Calculated mean nearest-neighbour distance, band gap and surface energy for films that contain selenium

Each row is one of 9 films that contain selenium, with its calculated mean nearest-neighbour distance, band gap and surface energy. The method was r2SCAN, and the program was VASP 6.6.1.

| crystal | crystal structure | film | mean nearest-neighbour distance (Å) | band gap (eV) | surface energy (J/m²) |
|---|---|---|---|---|---|
| Zn2CdSeS2(100) | I-4m2 | 9.9 Å | 2.365 | 2.2 | 0.47 |
| CdSe(110) | zinc blende | 10.8 Å | 2.617 | 1.6 | 0.37 |
| Pb4TeSeS2(100) | C2/m | 7.0 Å | 2.769 | 0.7 | 0.59 |
| ZnSe(10-10) | P6_3mc | 3.4 Å | 2.367 | 2.7 | 0.33 |
| NiTeSe(11-20) | P3m1 | 7.5 Å | 2.373 | 0.0 | 0.64 |
| BaSe(001) | rock salt | 16.7 Å | 3.278 | 2.3 | 0.34 |
| ZnCd2SeS2(100) | I-4m2 | 6.1 Å | 2.433 | 1.9 | 0.46 |
| Mg3HgSe2S2(11-20) | P3m1 | 8.3 Å | 2.453 | 2.4 | 0.45 |
| MgSnPbSe3(11-20) | P3m1 | 6.2 Å | 2.652 | 0.6 | 0.47 |

The surface energy of NiTeSe(11-20) is the highest here, at 0.64 J/m². That of ZnSe(10-10) is the lowest, at 0.33 J/m². Crystals with a larger band gap tend to have a lower surface energy. One exception is Zn2CdSeS2(100). Its band gap is larger than that of CdSe(110), 2.2 eV against 1.6 eV. Yet its surface energy is higher, 0.47 J/m² against 0.37 J/m².